We calculated the maximum atomic spin moment and band gap on the k-point mesh of 17 crystals of space group P4_322 with r2SCAN as implemented in VASP 6.6.1, and the values are collected in the table. All crystal structures had been relaxed with PBE+U before these calculations. Gaps under 0.1 eV are given as zero. The mean atomic mass in the table was obtained from the chemical formula and was not a result of the calculations.

| crystal | max. spin moment of an atom (μB) | gap on the k-point mesh (eV) | mean atomic mass (u) |
|---|---|---|---|
| TaMnTlO4 | 4.5 | 2.00 | 72.04 |
| VAgBiO4 | 1.0 | 0.00 | 61.68 |
| TaFeAgO4 | 3.6 | 0.67 | 58.38 |
| VCuBiO4 | 1.0 | 0.11 | 55.35 |
| HfZnCoO4 | 2.7 | 1.61 | 52.40 |
| TaMnCuO4 | 4.5 | 1.57 | 51.92 |
| VAgSbO4 | 1.7 | 0.00 | 49.22 |
| NbCoAgO4 | 2.6 | 1.44 | 46.24 |
| NbNiAgO4 | 1.7 | 1.79 | 46.21 |
| ZnCoSbO4 | 2.6 | 0.00 | 44.30 |
| NbFeCuO4 | 3.6 | 0.64 | 39.47 |
| NaVSbO4 | 1.8 | 0.00 | 37.10 |
| LiVSbO4 | 1.0 | 0.36 | 34.81 |
| NaNbFeO4 | 3.6 | 0.73 | 33.68 |
| LiNbFeO4 | 3.6 | 0.61 | 31.38 |
| NaVCuO4 | 0.7 | 0.19 | 28.78 |
| Li2MnF4 | 4.6 | 3.90 | 20.69 |

A mean band gap on the k-point mesh of 2.49 eV was found for the 3 crystals that contain manganese, against 0.58 eV for the others. The band gap on the k-point mesh tended to be larger where the maximum atomic spin moment was larger, with some exceptions. The trend was broken by LiNbFeO4 and NbNiAgO4: although the maximum atomic spin moment was larger for LiNbFeO4 (3.6 μB) than for NbNiAgO4 (1.7 μB), the band gap on the k-point mesh of LiNbFeO4 was smaller, at 0.61 eV against 1.79 eV. The calculations say nothing about whether each of these crystals can be prepared. Some have only been proposed in theory.